Table of maximum gap near the Fermi level and maximum atomic spin moment for point defects in crystals that contain magnesium

This table lists the maximum gap near the Fermi level and maximum atomic spin moment of 18 point defects in crystals that contain magnesium. All values were calculated with LDA in CP2K. We did not relax the structures with the same method. That step was done with r2SCAN.

| crystal | crystal structure | defect | max. gap near the Fermi level (eV) | max. spin moment of an atom (μB) |
|---|---|---|---|---|
| MgCdSeS | Pmm2 | As-doped, cell of 32 atoms | 0.74 | 0.636 |
| MgZnO2 | P3m1 | Zn vacancy, cell of 35 atoms | 1.82 | 0.331 |
| MgAlInO4 | Imma | Hg-doped, cell of 28 atoms | 1.42 | 0.165 |
| Mg2CdSe2S | Cmc2_1 | 25% As | 0.98 | 0.658 |
| MgZn2O3 | P-3m1 | Zn vacancy, cell of 23 atoms | 2.01 | 0.315 |
| Mg2SiGeN4 | P2_1 | Bi-doped, cell of 32 atoms | 1.16 | 0.744 |
| MgSiN2 | Pna2_1 | Mn-doped, cell of 32 atoms | 2.12 | 4.615 |
| MgV2O6 | C2/m | V vacancy, cell of 26 atoms | 1.48 | 0.976 |
| MgNiO3 | R-3 | H interstitial, cell of 41 atoms | 0.52 | 0.708 |
| MgCN2 | R-3m | Se-doped, cell of 64 atoms | 3.03 | 0.490 |
| MgZnCdO3 | Cm | 16.7% Ag | 0.25 | 0.295 |
| Mg2Zn2CdO5 | Cm | Zn vacancy (site 1 of 2), cell of 29 atoms | 1.19 | 0.389 |
| Mg5ZnO6 | C2/m | 10% Cu | 1.34 | 0.562 |
| MgGa2O4 | Imma | Zn-doped, cell of 56 atoms | 2.50 | 0.156 |
| MgMoO4 | C2/m | Cu-doped, cell of 24 atoms | 1.93 | 0.636 |
| MgZn7O8 | Amm2 | Zn vacancy (site 2 of 4), cell of 31 atoms | 0.95 | 0.395 |
| MgCdS2 | P3m1 | As-doped, cell of 36 atoms | 1.07 | 0.519 |
| Mg7ZnS8 | Cmmm | Ag-doped, cell of 48 atoms | 0.99 | 0.182 |

The maximum atomic spin moment spans a range from 0.156 μB for Zn-doped MgGa2O4 to 4.615 μB for Mn-doped MgSiN2. Knowing the maximum gap near the Fermi level of a crystal in this table does not tell you much about its maximum atomic spin moment. Among the crystals that contain nitrogen, 3 in all, the mean maximum atomic spin moment is 1.950 μB. Among the others it is 0.462 μB.